**Calculated volume per atom and maximum atomic spin moment for crystals that contain magnesium**

Below are volume per atom and maximum atomic spin moment of 16 crystals that contain magnesium. None of the values is measured. They were computed in the unnamed plane-wave code with r2SCAN. Unlike the other columns, the mean atomic mass is taken from the formula.

```
crystal     structure  mean atomic mass (u)  volume per atom (Å³)  max. spin moment of an atom (μB)
Mg4NiO5          C2/m                    24                  9.23                             1.665
Mg4VO5           I4/m                    23                  9.48                             2.360
MgNiO2          P-6m2                    29                 10.79                             1.635
MgCuO2          P-6m2                    30                 10.82                             0.335
MgMnW2O8           P2                    48                 11.17                             4.252
La2MgMnO6         R-3                    45                 11.64                             2.597
Mg2ZnNiO4          Pm                    30                 11.69                             1.649
Mg3MnZn2O6       P3m1                    30                 12.08                             3.971
Mg2ZnCuO4          Pm                    30                 12.21                             0.635
Mg2CuHg3O6       C2/m                    67                 13.30                             0.686
MgCd3Cu2O6       P31m                    49                 13.84                             0.633
MgVO3            Cmcm                    25                 13.86                             0.789
MgTiPt2        P4/mmm                   116                 15.46                             0.552
Sr2MgReS6        I4/m                    58                 21.68                             0.760
GdMgGa          P-62m                    84                 22.96                             7.093
MgMnSe2         P-4m2                    59                 25.64                             4.277
```

In this set, the mean atomic mass does not follow the maximum atomic spin moment in any clear way.